Table of Fermi velocity, product of resistivity and mean free path and density for crystals of two elements

For 10 crystals of two elements, the Fermi velocity, product of resistivity and mean free path and density were calculated with PBE in Quantum ESPRESSO. The results are listed in the table below.

| crystal | structure | mean Fermi velocity (×10⁵ m/s) | resistivity × mean free path (×10⁻¹⁶ Ω m²) | density (g/cm³) |
|---|---|---|---|---|
| TaCo3 | Cu3Au type | 2.57 | 10.17 | 12.40 |
| YZn | CsCl type | 3.05 | 10.85 | 5.62 |
| FeMo | CsCl type | 3.85 | 7.95 | 9.24 |
| HfH2 | I4/mmm | 4.77 | 18.95 | 11.43 |
| Ta2Ag | CdI2 type | 4.78 | 8.92 | 14.27 |
| TaIr3 | Cu3Au type | 5.96 | 13.52 | 20.86 |
| W3Mo | P2/m | 7.29 | 7.95 | 16.77 |
| ZrN | rock salt | 10.07 | 6.69 | 7.21 |
| AlP2 | P6/mmm | 11.30 | 5.79 | 3.11 |
| LiGa2 | fluorite | 11.61 | 7.32 | 4.51 |

There is a general tendency for the product of resistivity and mean free path to be smaller where the Fermi velocity is higher. The tendency does not hold for HfH2 and TaCo3. The Fermi velocity of HfH2, 4.77 ×10⁵ m/s, is higher than that of TaCo3, 2.57 ×10⁵ m/s, but its product of resistivity and mean free path, 18.95 ×10⁻¹⁶ Ω m², is larger than the 10.17 ×10⁻¹⁶ Ω m² of TaCo3. The 3 crystals that contain tantalum have a mean Fermi velocity of 4.44 ×10⁵ m/s. For the others the mean is 7.42 ×10⁵ m/s. LiGa2 has the highest Fermi velocity in the table (11.61 ×10⁵ m/s). The lowest Fermi velocity is found for TaCo3 (2.57 ×10⁵ m/s). With Fermi velocities of 4.77 ×10⁵ m/s and 4.78 ×10⁵ m/s, HfH2 and Ta2Ag are almost equal in Fermi velocity. Their products of resistivity and mean free path, 18.95 ×10⁻¹⁶ Ω m² and 8.92 ×10⁻¹⁶ Ω m², are not.